The table below lists the maximum atomic spin moment and maximum gap near the Fermi level of 10 point defects in crystals that contain oxygen, all calculated with HSE06@PBE in GPAW. The geometries used here come from an earlier relaxation with PBE.

```
crystal  crystal structure                                          defect  max. spin moment of an atom (μB)  max. gap near the Fermi level (eV)
GeO2              P4_12_12                       B-doped, cell of 24 atoms                               0.2                                3.49
SiGeO4                P2_1                       B-doped, cell of 24 atoms                               0.2                                4.48
HfO2                P2_1/c                       P-doped, cell of 24 atoms                               0.3                                1.93
MgGe2O5                 Pc                       N-doped, cell of 32 atoms                               0.3                                2.79
SiCO4               C222_1                                         6.25% N                               0.3                                4.63
HfSn3O8               P2/m                                         6.25% N                               0.3                                3.01
SnSiO4                Cmmm  12.5% N, +3% biaxial strain in the (010) plane                               0.3                                2.69
ZrO2              I4_1/amd                    Zr vacancy, cell of 29 atoms                               0.4                                3.37
SiGeN2O                 Cm                    Si vacancy, cell of 29 atoms                               0.4                                1.84
SiO2                  Ima2                    Si vacancy, cell of 35 atoms                               0.5                                3.65
```

The maximum gap near the Fermi level spans from 1.84 eV for the Si vacancy in SiGeN2O up to 4.63 eV for SiCO4 with 6.25% N. Sorting by maximum atomic spin moment tells little about the maximum gap near the Fermi level here, as the two do not appear to be related.